A table of density of states near the Fermi level, energy above the bulk and mean nearest-neighbour distance for sheets that contain selenium

Below are 13 sheets that contain selenium with their density of states near the Fermi level, energy above the bulk and mean nearest-neighbour distance, calculated with rev-vdW-DF2 using VASP.

```json
[
  {"crystal": "CdSnTeSe", "form": "4 layers", "DOS within 0.2 eV of the Fermi level (states/eV per atom)": 0.1, "energy above the bulk (J/m²)": 0.328, "mean nearest-neighbour distance (Å)": 2.7841},
  {"crystal": "GaSbTeSe2", "form": "2 layers", "DOS within 0.2 eV of the Fermi level (states/eV per atom)": 0.2, "energy above the bulk (J/m²)": 0.342, "mean nearest-neighbour distance (Å)": 2.7304},
  {"crystal": "HfTiTe2Se2", "form": "2 layers", "DOS within 0.2 eV of the Fermi level (states/eV per atom)": 0.3, "energy above the bulk (J/m²)": 0.370, "mean nearest-neighbour distance (Å)": 2.6592},
  {"crystal": "Zr2TiWSe8", "form": "single layer", "DOS within 0.2 eV of the Fermi level (states/eV per atom)": 0.6, "energy above the bulk (J/m²)": 0.414, "mean nearest-neighbour distance (Å)": 2.5924},
  {"crystal": "NbMoSe4", "form": "2 layers", "DOS within 0.2 eV of the Fermi level (states/eV per atom)": 0.7, "energy above the bulk (J/m²)": 0.445, "mean nearest-neighbour distance (Å)": 2.5584},
  {"crystal": "TiMnSe3", "form": "single layer", "DOS within 0.2 eV of the Fermi level (states/eV per atom)": 0.7, "energy above the bulk (J/m²)": 0.408, "mean nearest-neighbour distance (Å)": 2.5354},
  {"crystal": "ReMo2Se3S3", "form": "single layer", "DOS within 0.2 eV of the Fermi level (states/eV per atom)": 0.7, "energy above the bulk (J/m²)": 0.400, "mean nearest-neighbour distance (Å)": 2.4356},
  {"crystal": "CuSe", "form": "2 layers", "DOS within 0.2 eV of the Fermi level (states/eV per atom)": 0.7, "energy above the bulk (J/m²)": 0.563, "mean nearest-neighbour distance (Å)": 2.4354},
  {"crystal": "Fe2TeSe", "form": "2 layers", "DOS within 0.2 eV of the Fermi level (states/eV per atom)": 0.7, "energy above the bulk (J/m²)": 0.466, "mean nearest-neighbour distance (Å)": 2.4317},
  {"crystal": "Mn2TeSe", "form": "3 layers", "DOS within 0.2 eV of the Fermi level (states/eV per atom)": 0.7, "energy above the bulk (J/m²)": 0.424, "mean nearest-neighbour distance (Å)": 2.4226},
  {"crystal": "MnNiSe2", "form": "4 layers", "DOS within 0.2 eV of the Fermi level (states/eV per atom)": 0.5, "energy above the bulk (J/m²)": 0.382, "mean nearest-neighbour distance (Å)": 2.3621},
  {"crystal": "FeCoTeSe", "form": "single layer", "DOS within 0.2 eV of the Fermi level (states/eV per atom)": 0.5, "energy above the bulk (J/m²)": 0.438, "mean nearest-neighbour distance (Å)": 2.3326},
  {"crystal": "Fe2SeS", "form": "single layer", "DOS within 0.2 eV of the Fermi level (states/eV per atom)": 0.6, "energy above the bulk (J/m²)": 0.394, "mean nearest-neighbour distance (Å)": 2.1930}
]
```

Of all entries, CuSe has the highest energy above the bulk (0.563 J/m²) and CdSnTeSe the lowest energy above the bulk (0.328 J/m²). On the whole, the density of states near the Fermi level and the energy above the bulk rise together, though not in every case. ReMo2Se3S3 and FeCoTeSe go against this. ReMo2Se3S3 has the higher density of states near the Fermi level (0.7 states/eV per atom against 0.5 states/eV per atom), yet its energy above the bulk is lower (0.400 J/m² against 0.438 J/m²).